We start from a table of 12 crystals that contain oxygen. For each one it gives the formation energy and transverse speed of sound, as calculated with PBEsol in SIESTA.

```
crystal,structure,formation energy (eV/atom),transverse speed of sound (km/s)
InAgO,C2/c,-0.321,1.121
CuBiO2,R-3m,-0.820,1.564
HfNbO4,I-4m2,-3.142,1.857
LiAgO,P4/mmm,-0.958,2.487
PbSbAsO6,P312,-1.346,2.729
CaWO3,cubic perovskite,-2.449,2.761
CsRbSb2O6,Fm-3m,-1.430,3.819
Ba2TaAlO6,Fm-3m,-3.257,3.828
BaZrO3,cubic perovskite,-3.602,3.992
Sr2SiO4,I4/mmm,-3.076,4.062
SrZrO3,cubic perovskite,-3.438,4.321
MgZnO2,P4/mmm,-2.212,4.462
```

If we order the crystals by formation energy, the transverse speed of sound mostly falls along the list. A case that runs against it is CsRbSb2O6, whose formation energy of -1.430 eV/atom exceeds the -3.142 eV/atom of HfNbO4, while its transverse speed of sound of 3.819 km/s is higher than the value for HfNbO4, 1.857 km/s. The transverse speed of sound ranges from 1.121 km/s for InAgO up to 4.462 km/s for MgZnO2.